**The volume per atom and density of crystals that contain zinc**

For 17 crystals that contain zinc, the volume per atom and density were calculated with PBEsol, using VASP, and are collected in the table below.

```
crystal        structure  volume per atom (Å³)  density (g/cm³)
ZnHg3Te4              Cm                 32.85             7.44
ZnCd4HgTe4Se2       P3m1                 31.25             6.13
MgZn2CdTe4            Cm                 30.83             5.24
Ca2ZnP2           I4/mmm                 25.13             2.74
Zn2CdSe3            Imm2                 24.23             5.48
ZnGaAgSe3             Cm                 23.71             5.60
Mg2ZnSn2            P2/c                 23.31             5.01
CaZn2SbAs           P3m1                 22.58             5.41
ZrZn4Sb2As2       P4/mmm                 21.82             6.31
Zn2GaSi          Heusler                 15.90             5.97
Zn13Fe              C2/m                 13.76             7.81
ZnCd2F6            P-3m1                 12.21             6.11
ZnSb2O6         P4_2/mnm                 11.44             6.53
ZnSnO3              Pnma                 11.07             6.96
Zn2Ni5Cu          I4/mmm                 11.03             9.18
MgZnGa4O8          F-43m                 10.43             5.65
ZnSiH2O4              Pm                  7.34             4.51
```

The volume per atom does not rise or fall with the density in any consistent manner here. The mean atomic mass in u, divided by the volume per atom in Å³ and multiplied by 1.6605, gives the density in g/cm³. ZnCd4HgTe4Se2 and ZnCd2F6 have nearly the same density (6.13 g/cm³ and 6.11 g/cm³), but clearly different values of volume per atom: 31.25 Å³ and 12.21 Å³.